**Memo on elastic constant C44, Debye temperature, band gap and elastic constant C33 of crystals that contain sodium**

I ran PBE calculations in SIESTA for 12 crystals that contain sodium and collected their elastic constant C44, Debye temperature, band gap and elastic constant C33 in the table below.

| crystal | C44 (GPa) | elastic Debye temperature (K) | band gap (eV) | C33 (GPa) |
|---|---|---|---|---|
| NaHF2 (R-3m) | 9 | 344.3 | 6.782 | 82 |
| NaSnP (P6_3mc) | 10 | 242.8 | 0.533 | 39 |
| NaHgP (P4/nmm) | 11 | 181.0 | 0.000 | 70 |
| Na2Sn2O3 (R-3m) | 12 | 270.4 | 1.582 | 73 |
| KNaH2 (P4/mmm) | 14 | 378.8 | 2.472 | 35 |
| NaLiBrCl (R3m) | 17 | 272.1 | 4.537 | 47 |
| NaLiS (P6_3/mmc) | 24 | 417.3 | 3.028 | 30 |
| NaZnP (P4/nmm) | 27 | 342.4 | 1.126 | 81 |
| NaLaO2 (I4_1/amd) | 41 | 374.6 | 3.164 | 91 |
| NaLiTa2O4 (P-3m1) | 60 | 504.5 | 1.602 | 236 |
| NaLiNb2O4 (P-3m1) | 60 | 630.0 | 1.510 | 236 |
| NaLuO2 (I4_1/amd) | 68 | 391.5 | 3.771 | 114 |

Crystals with a higher elastic constant C44 tend to have a higher Debye temperature as well, though not in every case. One exception is Na2Sn2O3: its elastic constant C44 is higher than that of NaHF2 (12 GPa against 9 GPa), yet its Debye temperature is lower (270.4 K against 344.3 K). Mean Debye temperature: 255.4 K for the 3 crystals that contain phosphorus, 398.2 K for the others.

Measured band gaps are usually larger than those calculated with PBE.